This table holds calculated formation energy, elastic constant C44, density and elastic constant C11 for 10 crystals that contain arsenic. The method is PBE, the unnamed program.

```
crystal    structure  formation energy (eV/atom)  C44 (GPa)  density (g/cm³)  C11 (GPa)
AlBAsN          P3m1                     −0.5347         70             4.18     323.86
AlGa2As2P       P3m1                     −0.4310         38             4.24     134.22
Al3As2P         P3m1                     −0.5312         37             3.21     135.98
Ge3As4         P-43m                      0.0031         33             5.11      78.22
AlAs        wurtzite                     −0.4858         32             3.60     124.13
Sr3BAsO3    P6_3/mmc                     −2.3579         31             4.11     126.29
Ca4BiAsO        I4mm                     −1.6146         30             4.32      98.21
Al2SbAs          R3m                     −0.2929         29             3.89     104.81
La2AsClF2       P4mm                     −2.8026         21             5.69     116.24
In4SbAs3        P3m1                     −0.1839         19             5.35      73.48
```

The elastic constant C11 is highest for AlBAsN and lowest for In4SbAs3, at 323.86 GPa and 73.48 GPa. As a rule, where the elastic constant C44 is higher, the elastic constant C11 is higher too. Ge3As4 and La2AsClF2 run against this: Ge3As4 has the higher elastic constant C44 (33 GPa against 21 GPa), yet its elastic constant C11 is lower (78.22 GPa against 116.24 GPa). For the 5 crystals that contain aluminium, the mean elastic constant C11 is 164.60 GPa. For the rest it is 98.49 GPa.